Minimum optical phonon frequency, maximum zone-centre phonon frequency without LO shift and band gap computed for crystals that contain indium

We calculate the minimum optical phonon frequency, maximum zone-centre phonon frequency without LO shift and band gap of 6 crystals that contain indium with RPBE in SIESTA, and the following table reports the results.

```
crystal,min. optical phonon at Γ (cm⁻¹),"max. phonon at Γ, no LO shift (cm⁻¹)",band gap (eV)
In2SbAs (P-4m2),44.8,185.17,0.00
GaInS2 (P4/mmm),62.3,222.29,0.00
In3As2P (Imm2),55.1,287.44,0.00
AlInAs2 (R3m),58.5,336.40,0.31
InBiF4 (Cmmm),-45.0,400.85,1.24
ScInO3 (R32),139.0,574.46,2.60
```

The mean band gap is 0.10 eV among the 3 crystals that contain arsenic and 1.28 eV among the others. The table shows a general tendency for the band gap to rise as the maximum zone-centre phonon frequency without LO shift rises. We follow the usual convention and print imaginary phonon frequencies as negative values. Any such value tells us that the structure is unstable as it stands.